**Table of maximum atomic spin moments for crystals of space group I4/mmm**

The table lists the maximum atomic spin moments of 9 crystals of space group I4/mmm, calculated with r2SCAN in VASP. The geometry of each crystal was taken from a previous relaxation with PBE+U. The mean atomic mass is not a result of the calculations. It follows directly from the chemical formula.

```
crystal,mean atomic mass (u),max. spin moment of an atom (μB)
Rb2SrV2O7,39.4,0.00
Sr2FeRuO6,42.8,4.06
Ca2CoSbO6,35.7,3.04
Ba2SrV2O6,50.9,1.83
K2La2Mn3O10,40.0,2.96
Cs2KMnF6,47.4,3.74
Ba5VNi2O10,56.4,1.24
Na2La2Mn3O10,38.2,2.94
Li2La2Mn3O10,36.3,2.84
```

No clear connection between the maximum atomic spin moment and the mean atomic mass can be read from this table. Some of these crystals exist only on paper, and calculations like these do not show which of them can be made.